## Films that contain magnesium compared by mean nearest-neighbour distance, minimum direct gap and surface energy

The table below lists the mean nearest-neighbour distance, minimum direct gap and surface energy of 6 films that contain magnesium. All values were calculated with PBE+D3(BJ) in SIESTA.

| crystal | crystal structure | film | mean nearest-neighbour distance (Å) | minimum direct gap (eV) | surface energy (J/m²) |
|---|---|---|---|---|---|
| MgTe(10-10) | wurtzite | 7.9 Å | 2.75 | 2.591 | 0.461 |
| MgSiSb2(010) | Pna2_1 | 9.0 Å | 2.63 | 0.939 | 0.556 |
| MgCdSeS(11-20) | P3m1 | 16.7 Å | 2.49 | 2.160 | 0.600 |
| MgZnO2(10-10) | R-3m | 3.5 Å | 2.01 | 1.533 | 2.077 |
| MgSnN2(11-20) | R3m | 3.4 Å | 1.99 | 1.345 | 1.441 |
| MgSiO3(0001) | R-3 | 9.2 Å | 1.82 | 5.035 | 1.496 |

The minimum direct gap does not follow the mean nearest-neighbour distance in any clear way for these crystals. The minimum direct gap runs from 0.939 eV for MgSiSb2(010) up to 5.035 eV for MgSiO3(0001).